# Table of estimated Vickers hardness, elastic constant C33 and Poisson's ratio: crystals that contain arsenic

Here you will find 11 crystals that contain arsenic together with their estimated Vickers hardness, elastic constant C33 and Poisson's ratio. Every value comes from a PET-OMat-S calculation run in UPET 0.3.1.

| crystal | structure | estimated Vickers hardness (GPa) | C33 (GPa) | Poisson's ratio |
|---|---|---|---|---|
| Al4SbAs2P | P-42m | 5.5 | 98.01 | 0.2610 |
| In6SbAs5 | P3m1 | 3.5 | 88.18 | 0.2825 |
| Al3AsP2 | I-4m2 | 6.6 | 116.57 | 0.2607 |
| Ga6BSb4As3 | R3m | 5.1 | 118.01 | 0.2400 |
| GaIn2SbAs2 | I-4m2 | 3.5 | 67.08 | 0.2872 |
| Ga5As4N | R3m | 4.8 | 147.44 | 0.2932 |
| InAs | wurtzite | 3.8 | 98.27 | 0.2765 |
| Al2Ga3As4P | R3m | 6.1 | 134.63 | 0.2426 |
| Ga2InAs3 | P3m1 | 4.7 | 112.50 | 0.2573 |
| AlAs | wurtzite | 6.1 | 139.27 | 0.2490 |
| AlGaInAs3 | P6_3mc | 4.9 | 120.78 | 0.2631 |

Among the crystals in the table, Ga5As4N has the highest Poisson's ratio at 0.2932, and Ga6BSb4As3 has the lowest at 0.2400. As a rule of thumb for this set, the higher the estimated Vickers hardness, the lower the Poisson's ratio, with some exceptions. The trend does not hold for Al3AsP2 and Ga6BSb4As3. Al3AsP2 has a higher estimated Vickers hardness than Ga6BSb4As3 (6.6 GPa and 5.1 GPa). Its Poisson's ratio of 0.2607 is still higher than the 0.2400 of Ga6BSb4As3.